This table covers 8 crystals of space group Fm-3m that contain ruthenium. Their elastic constant C12, shear modulus and lattice parameter a were calculated with PET-OMat-S using UPET.

| crystal | C12 (GPa) | shear modulus (GPa) | a (Å) |
|---|---|---|---|
| Ba2TaRuO6 | 106 | 79.43 | 8.1772 |
| TaRuPb2O6 | 121 | 62.63 | 8.0618 |
| SrRu2PbO6 | 119 | 56.82 | 7.9617 |
| SrRu2SnO6 | 120 | 53.66 | 7.9349 |
| SrCaRu2O6 | 110 | 54.62 | 7.8852 |
| SrFeRu2O6 | 127 | 45.65 | 7.8477 |
| CaRu2GeO6 | 130 | 41.56 | 7.8248 |
| GaRu3 | 218 | 56.46 | 6.1007 |

Crystals with a larger lattice parameter a tend to have a lower elastic constant C12. TaRuPb2O6 runs against this tendency: its lattice parameter a of 8.0618 Å is larger than that of SrCaRu2O6 (7.8852 Å), yet its elastic constant C12, 121 GPa, is higher than the 110 GPa of SrCaRu2O6. The lattice parameter a ranges from 6.1007 Å for GaRu3 to 8.1772 Å for Ba2TaRuO6.